# Computed minimum direct gaps of crystals that contain antimony

This table gives calculated values of the minimum direct gaps for 9 crystals that contain antimony. The calculations used WC and were carried out in FLEUR. Structural relaxation preceded these calculations and was performed with rev-vdW-DF2. Of the quantities listed, the mean atomic mass alone is taken from the formula and not from the calculations.

| crystal | structure | mean atomic mass (u) | minimum direct gap (eV) |
|---|---|---|---|
| AlGe2SbSe5 | P3m1 | 76.54 | 0.532 |
| ScGe2SbTe5 | P3m1 | 105.55 | 0.432 |
| ScGeSb3Te7 | P3m1 | 114.67 | 0.427 |
| YGeSb3Te7 | P3m1 | 118.33 | 0.407 |
| Ge2BiSbTe5 | P3m1 | 123.78 | 0.388 |
| GeSb2Te3Se | R3m | 111.13 | 0.303 |
| Ge2Sb2Te5 | P-3m1 | 114.09 | 0.289 |
| SnBiSbTe4 | R3m | 137.12 | 0.195 |
| GeBiSb3Te7 | P3m1 | 128.34 | 0.154 |

The table shows a tendency for the minimum direct gap to decrease as the mean atomic mass increases, such that crystals with a higher mean atomic mass mostly have a smaller minimum direct gap. ScGeSb3Te7 and GeSb2Te3Se do not follow the tendency. The mean atomic mass is 114.67 u for ScGeSb3Te7 and 111.13 u for GeSb2Te3Se, so higher for ScGeSb3Te7, while the minimum direct gap of ScGeSb3Te7 (0.427 eV) is larger than that of GeSb2Te3Se (0.303 eV).

The minimum direct gap ranges from 0.154 eV for GeBiSb3Te7 to 0.532 eV for AlGe2SbSe5. Among the crystals in the table, 3 contain bismuth. Their mean minimum direct gap is 0.246 eV, compared with 0.398 eV for the remainder.